For 15 crystals of space group Cm that contain copper I calculated the mean nearest-neighbour distance and density with MACE-MPA-0, using MACE 0.3.16, and collected the results below. Mean atomic mass is listed for reference. It follows from the formula.

```
crystal	mean nearest-neighbour distance (Å)	mean atomic mass (u)	density (g/cm³)
CsCuH4SO5	1.4533	26	3.1
CdCuSeSO8	1.6674	35	4.3
Na3Cu5O4	1.9726	38	4.3
Ti2Al3Cu	2.6842	40	4.4
Zn3CuO4	1.9873	40	5.5
Cu6SeS5	2.2424	52	4.9
Al5Cu3Rh2	2.4861	53	6.1
AlNiCu3	2.5430	55	7.4
Ni3Cu5	2.5114	62	8.9
CuSn5O6	2.1258	63	5.3
Cu2HgGeSeS3	2.3503	72	5.6
Co2CuAg	2.4959	72	9.2
Cu2HgSnSeS3	2.3914	78	5.7
Al3Cu4PtRu4	2.4131	78	9.7
Cu2HgPbSeS3	2.3986	89	6.2
```

Ti2Al3Cu has the largest mean nearest-neighbour distance in the table at 2.6842 Å, and CsCuH4SO5 the smallest at 1.4533 Å. As a rule, though with exceptions, the mean nearest-neighbour distance is larger where the density is higher. This does not hold for Cu2HgPbSeS3 and Ti2Al3Cu, though: the density of Cu2HgPbSeS3 is higher (6.2 g/cm³ compared with 4.4 g/cm³), yet its mean nearest-neighbour distance is smaller than that of Ti2Al3Cu (2.3986 Å compared with 2.6842 Å). Cu2HgGeSeS3 2.3503 Å, Cu2HgSnSeS3 2.3914 Å, Cu2HgPbSeS3 2.3986 Å: a step down the group each time, and each time a rise in the mean nearest-neighbour distance.